# Table of volume per atom, density and formation energy for crystals that contain antimony

For 10 crystals that contain antimony I computed volume per atom, density and formation energy at the PBEsol+D3 level in SIESTA. The table gives the values.

```json
[
  {"crystal": "Ga4SbAs4P", "structure": "Cm", "volume per atom (Å³)": 23.809, "density (g/cm³)": 5.10, "formation energy (eV/atom)": -0.13},
  {"crystal": "Sb4SeS5", "structure": "Cm", "volume per atom (Å³)": 23.565, "density (g/cm³)": 5.12, "formation energy (eV/atom)": -0.38},
  {"crystal": "GaInSb2", "structure": "F-43m", "volume per atom (Å³)": 31.545, "density (g/cm³)": 5.63, "formation energy (eV/atom)": -0.08},
  {"crystal": "Ga2SbAs", "structure": "P3m1", "volume per atom (Å³)": 25.685, "density (g/cm³)": 5.43, "formation energy (eV/atom)": -0.18},
  {"crystal": "Al6SbAs3N2", "structure": "P3m1", "volume per atom (Å³)": 19.074, "density (g/cm³)": 3.89, "formation energy (eV/atom)": -0.39},
  {"crystal": "Sb4Se3S3", "structure": "C2/m", "volume per atom (Å³)": 24.716, "density (g/cm³)": 5.51, "formation energy (eV/atom)": -0.33},
  {"crystal": "Sb4TeSe3S2", "structure": "Cm", "volume per atom (Å³)": 25.884, "density (g/cm³)": 5.87, "formation energy (eV/atom)": -0.30},
  {"crystal": "Al6SbAs3P2", "structure": "Cm", "volume per atom (Å³)": 22.998, "density (g/cm³)": 3.43, "formation energy (eV/atom)": -0.40},
  {"crystal": "Ga5Sb4N", "structure": "I-4", "volume per atom (Å³)": 23.807, "density (g/cm³)": 5.93, "formation energy (eV/atom)": -0.15},
  {"crystal": "AlGa3Sb4", "structure": "P-4m2", "volume per atom (Å³)": 28.740, "density (g/cm³)": 5.22, "formation energy (eV/atom)": -0.11}
]
```

On the whole, a higher formation energy goes with a larger volume per atom in this table. Ga4SbAs4P and Sb4TeSe3S2 are an exception. Ga4SbAs4P has the higher formation energy (-0.13 eV/atom against -0.30 eV/atom). Yet its volume per atom is smaller, at 23.809 Å³ against 25.884 Å³. Some of these crystals exist only on paper, and calculations like these do not show whether they can all be made.